The table lists the density, mean nearest-neighbour distance and band gap of 10 crystals that contain zinc, calculated with PBE in VASP.

| crystal | density (g/cm³) | mean nearest-neighbour distance (Å) | band gap (eV) |
|---|---|---|---|
| ScZnAlO4 (R3m) | 4.3 | 1.947 | 3.1 |
| Li2ZnSnS4 (I-42m) | 3.1 | 2.395 | 1.8 |
| Zn2SeS (F-43m) | 4.6 | 2.396 | 1.4 |
| ZnIn4HgO8 (F-43m) | 7.2 | 2.165 | 0.5 |
| ZnIn4GeN6 (Cm) | 6.5 | 2.015 | 0.0 |
| ZnPb3Te4 (R-3m) | 7.7 | 3.152 | 0.0 |
| ZnCu4 (P-6m2) | 8.5 | 2.577 | 0.0 |
| ZnSnO3 (P2/c) | 6.6 | 2.027 | 0.0 |
| ZnS (P3_121) | 4.9 | 2.505 | 0.0 |
| ZnHgSe2 (P6_3mc) | 6.5 | 2.549 | 0.0 |

At the two ends of the range in density stand ZnCu4, with 8.5 g/cm³, and Li2ZnSnS4, with 3.1 g/cm³. The band gap and the density broadly move in opposite directions across the table. An exception is ZnIn4HgO8. With a larger band gap than ZnS (0.5 eV and 0.0 eV), it has the higher density (7.2 g/cm³ and 4.9 g/cm³). Crystals that contain sulfur, 3 in number, show a mean density of 4.2 g/cm³, while the others show 6.8 g/cm³.

PBE usually gives volumes slightly larger than measured, and so densities slightly too low. Calculations of this kind do not show whether all of these crystals can be made. Some exist only on paper.